Listed below are the electron affinity and minimum direct gap of 11 films with (010) faces that contain germanium, as calculated using PBE and the VASP 6.6.1 code. The structures entering these calculations had been optimized with PBEsol.

| crystal | crystal structure | film | electron affinity (eV) | minimum direct gap (eV) |
|---|---|---|---|---|
| MgGeN2(010) | Pna2_1 | 16.6 Å | 3.183 | 2.3 |
| Si5Ge(010) | Imm2 | 11.6 Å, H-capped | 3.645 | 0.9 |
| Si4GeSn(010) | Imm2 | 8.0 Å, H-capped | 3.618 | 0.9 |
| Si3Ge3SnC(010) | Cm | 3.8 Å | 4.236 | 0.8 |
| SiGe(010) | Ama2 | 22.2 Å, H-capped | 3.856 | 0.7 |
| Ge2SnTe3(010) | Cm | 4.2 Å | 3.896 | 0.6 |
| Si2Ge3Sn(010) | Imm2 | 12.1 Å, H-capped | 3.572 | 0.6 |
| GeSnTeSe(010) | Cm | 10.4 Å | 4.013 | 0.6 |
| Ge3Sn3Te3SeS2(010) | Cm | 18.6 Å | 4.004 | 0.5 |
| Si2Ge2Br(010) | – | 13 Å, H-capped, Br at the surface | 4.856 | 0.5 |
| ScGe2SbTe5(010) | Cm | 8.9 Å | 4.332 | 0.4 |

The minimum direct gap ranges from 0.4 eV for ScGe2SbTe5(010) to 2.3 eV for MgGeN2(010). In general, a larger minimum direct gap is accompanied by a smaller electron affinity. One departure from the trend involves Si3Ge3SnC(010) and Ge2SnTe3(010): Si3Ge3SnC(010) has the larger minimum direct gap of the two (0.8 eV versus 0.6 eV) but the larger electron affinity (4.236 eV versus 3.896 eV).